Electron affinity, ionisation energy and band gap of films with (100) faces

The electron affinity, ionisation energy and band gap of 10 films with (100) faces were computed at the PBE+D3 level with VASP. The table below collects the results. The crystal structures had been relaxed with PBE before these calculations.

| crystal | crystal structure | film | electron affinity (eV) | ionisation energy (eV) | band gap (eV) |
|---|---|---|---|---|---|
| SiO2(100) | P4_12_12 | 5.1 Å | 3.0 | 8.5 | 5.56 |
| SrI2(100) | Pnma | 12.6 Å | 2.4 | 6.3 | 3.87 |
| Na4AgCl5(100) | Immm | 8.0 Å | 3.1 | 5.6 | 2.53 |
| Mg2SnO4(100) | Pbam | 13.0 Å | 4.8 | 6.5 | 1.65 |
| AlGa2P3(100) | Imm2 | 11.7 Å | 4.2 | 5.5 | 1.25 |
| Al2InAs2P(100) | Imm2 | 8.2 Å | 4.1 | 5.3 | 1.24 |
| AlGaInAs3(100) | Imm2 | 8.3 Å | 3.9 | 5.0 | 1.04 |
| GaCuS2(100) | Pmn2_1 | 5.7 Å | 4.3 | 5.3 | 1.00 |
| Al2AsP(100) | P-4m2 | 9.9 Å | 4.6 | 5.4 | 0.85 |
| Si2PbC3(100) | Imm2 | 6.5 Å | 4.7 | 5.0 | 0.31 |

As a tendency, the ionisation energy was higher for crystals with a larger band gap. Against this tendency, the ionisation energy of AlGaInAs3(100) (5.0 eV) was lower than that of Al2AsP(100) (5.4 eV), even though its band gap was larger (1.04 eV against 0.85 eV).